### Table of effective electron mass and band gap for crystals that contain oxygen

Values of effective electron mass and band gap for 14 crystals that contain oxygen are given below. They were computed with SIESTA using LDA. Input structures: relaxed with rev-vdW-DF2. Mean atomic masses are obtained from the formulas and are independent of the calculations.

```
crystal	structure	electron mass (mₑ)	mean atomic mass (u)	band gap (eV)
ZnSnO2	C2/m	0.1	54	0.378
ScTaPb2O6	Pmm2	0.3	74	2.454
MgSn3O4	P4mm	0.5	56	1.190
Zn3PbO4	R3m	0.2	58	0.972
ZnSn3O4	P4mm	0.5	61	1.176
WMoO6	Pmn2_1	0.7	47	1.090
FeSbO3	P4mm	2.9	45	0.371
CdSn3O4	P4mm	0.9	67	0.456
MgSnO2	Cm	0.5	44	1.323
CdGeSn2O4	Cm	0.6	61	0.773
CrWO6	P2_1/m	1.1	41	1.000
ZrGeO3	I4/m	0.4	42	1.823
GeSnO2	Cmc2_1	0.4	56	1.401
GaTlO2	P4mm	0.2	77	0.309
```

The largest band gap in the table is that of ScTaPb2O6 (2.454 eV), the smallest that of GaTlO2 (0.309 eV). Band gap and mean atomic mass show no clear relation in this table.